**The shear modulus, transverse speed of sound, mean nearest-neighbour distance and elastic constant C11 of crystals of two elements**

The table below lists the calculated shear modulus, transverse speed of sound, mean nearest-neighbour distance and elastic constant C11 of 10 crystals of two elements. All values were obtained with HSE06 in the unnamed code.

| crystal | structure | shear modulus (GPa) | transverse speed of sound (km/s) | mean nearest-neighbour distance (Å) | C11 (GPa) |
|---|---|---|---|---|---|
| CeO2 | fluorite | 83 | 3.38 | 2.336 | 402 |
| CeS | rock salt | 54 | 2.87 | 2.794 | 267 |
| LaS | rock salt | 43 | 2.74 | 2.928 | 212 |
| MgS | zinc blende | 21 | 3.20 | 2.452 | 75 |
| TaN | rock salt | 132 | 2.92 | 2.190 | 796 |
| RhSn2 | fluorite | 34 | 1.96 | 2.736 | 169 |
| CoSi2 | fluorite | 72 | 3.73 | 2.293 | 268 |
| BaS | rock salt | 26 | 2.46 | 3.204 | 96 |
| PdSn2 | fluorite | 24 | 1.69 | 2.799 | 124 |
| ZnS | rock salt | 53 | 3.26 | 2.539 | 152 |

Broadly speaking, transverse speed of sound and mean nearest-neighbour distance move in opposite directions in this table. The trend fails for CeO2 against TaN: CeO2 leads in transverse speed of sound (3.38 km/s against 2.92 km/s), but its mean nearest-neighbour distance is larger (2.336 Å against 2.190 Å). The highest transverse speed of sound in the table belongs to CoSi2 (3.73 km/s), the lowest to PdSn2 (1.69 km/s). A close match in transverse speed of sound does not guarantee a close match in mean nearest-neighbour distance. CeS and TaN lie at 2.87 km/s and 2.92 km/s in the one, yet at 2.794 Å and 2.190 Å in the other.